### Crystals of space group R-3m: density of states near the Fermi level and Fermi velocity

This table lists the density of states near the Fermi level and Fermi velocity of 9 crystals of space group R-3m, which I calculated with vdW-DF-cx in Quantum ESPRESSO. All structures come from an earlier relaxation with r2SCAN, and I used them as they were.

| crystal | DOS within 0.2 eV of the Fermi level (states/eV per atom) | mean Fermi velocity (×10⁵ m/s) |
|---|---|---|
| ScTiN2 | 0.33 | 5.761 |
| ZrVN2 | 0.50 | 4.274 |
| Sc2TeSe | 0.59 | 3.179 |
| Ag | 0.28 | 13.312 |
| ScVN2 | 0.47 | 3.394 |
| Sc2PSe | 0.40 | 5.424 |
| ScHfN2 | 0.23 | 8.566 |
| ScZrN2 | 0.25 | 7.946 |
| Sc2SeS | 0.52 | 3.991 |

I find the highest density of states near the Fermi level for Sc2TeSe (0.59 states/eV per atom) and the lowest density of states near the Fermi level for ScHfN2 (0.23 states/eV per atom). I see a tendency for crystals with a higher density of states near the Fermi level to have a lower Fermi velocity, with some exceptions.

This does not hold for ZrVN2 and ScVN2: ZrVN2 has the higher density of states near the Fermi level of the two, 0.50 states/eV per atom against 0.47 states/eV per atom, and still the higher Fermi velocity, 4.274 ×10⁵ m/s against 3.394 ×10⁵ m/s. For the 3 crystals that contain selenium, the density of states near the Fermi level averages 0.50 states/eV per atom, against 0.34 states/eV per atom for the remaining ones. Along ScTiN2 0.33 states/eV per atom, ScZrN2 0.25 states/eV per atom, ScHfN2 0.23 states/eV per atom, only one element changes, down a group, and each step lowers the density of states near the Fermi level.